### Calculated net spin moment per atom and band gap of crystals that contain magnesium

The table below lists the net spin moment per atom and band gap of 8 crystals that contain magnesium, as I calculated them with HSE06 in the unnamed code.

\begin{tabular}{lrrr}
\hline
crystal & structure & net moment per atom (μB) & band gap (eV) \\
\hline
Mg2NiO3 & Immm & 0.00 & 5.28 \\
MgMnF6 & Fm-3m & 0.38 & 5.04 \\
La2MgMnO6 & R-3 & 0.30 & 4.02 \\
MgMnW2O8 & P-1 & 0.42 & 3.35 \\
Mg2VO3 & Immm & 0.00 & 3.27 \\
MgVO2 & C2/m & 0.00 & 2.85 \\
MgMnCu4Si2S8 & Pm & 0.31 & 2.81 \\
Mg4VO5 & I4/m & 0.30 & 2.72 \\
\hline
\end{tabular}

Sorting the crystals by net spin moment per atom does not bring their band gap into any recognisable order. For the crystals that contain manganese, 4 in all, the net spin moment per atom averages 0.35 μB, while the others average 0.07 μB.